**Mean nearest-neighbour distances for a set of crystals that contain antimony**

Listed here are mean nearest-neighbour distances for 11 crystals that contain antimony. They were obtained from calculations with Quantum ESPRESSO at the PBEsol level. The column of mean atomic mass is included for reference and is determined by composition alone. Not all of these crystals are known to be obtainable, and calculations of this kind cannot settle this. Some exist only on paper.

```
crystal                mean nearest-neighbour distance (Å)  mean atomic mass (u)
Sr3Al6In2CdSb3 (P31m)                                 2.80                 75.47
AlB5Sb6 (P3m1)                                        2.29                 67.63
ZrHfRu2Sb2 (R3m)                                      2.70                119.23
Al2InSbN4 (Pm)                                        1.96                 43.32
NbVSb2O10 (Pm)                                        1.85                 39.10
In4Sb2AsP (Pm)                                        2.64                101.09
NaZnSb (P4/nmm)                                       2.89                 70.04
Na3SbO3 (I-43m)                                       2.15                 34.10
Al4Sb3P (Amm2)                                        2.52                 63.02
Sr2Ti2Sb2OF2 (I4/mmm)                                 2.40                 63.17
Bi3SbTe4Se2 (Cm)                                      2.98                141.70
```

There is a tendency for the mean nearest-neighbour distance to be larger in crystals whose mean atomic mass is higher, with some exceptions. The tendency does not hold for AlB5Sb6 compared with Al4Sb3P. With a higher mean atomic mass (67.63 u, against 63.02 u for Al4Sb3P), AlB5Sb6 has a smaller mean nearest-neighbour distance, 2.29 Å against 2.52 Å. The mean nearest-neighbour distance ranges from 1.85 Å for NbVSb2O10 to 2.98 Å for Bi3SbTe4Se2.